For 9 crystals of space group R3m that contain nitrogen, I calculated the density of states near the Fermi level and lattice parameter a with r2SCAN+SOC as implemented in the unnamed code. The results are collected in the following table. These calculations do not show whether all of these crystals can be made. Some of them exist only on paper.

```
crystal	DOS within 0.2 eV of the Fermi level (states/eV per atom)	a (Å)
TaMoCN	0.3	3.1170
ZrNbCN	0.3	3.2077
ZrTiCN	0.3	3.1679
ZrTaCN	0.3	3.1965
HfTaCN	0.3	3.1772
TaNbCN	0.3	3.1435
ZrHfCN	0.2	3.2629
In2AsN	0.2	3.8862
In2PN	0.1	3.8375
```

Looking at the densities of states near the Fermi level and lattice parameters a together, a higher density of states near the Fermi level is mostly accompanied by a smaller lattice parameter a. The tendency does not hold for In2AsN and In2PN. The density of states near the Fermi level of In2AsN is higher (0.2 states/eV per atom, against 0.1 states/eV per atom for In2PN). Its lattice parameter a is larger (3.8862 Å, against 3.8375 Å). The lattice parameter a ranges from 3.1170 Å for TaMoCN to 3.8862 Å for In2AsN. Averaged over the 4 crystals that contain tantalum, the lattice parameter a is 3.1585 Å. For the remaining crystals, the mean is 3.4724 Å.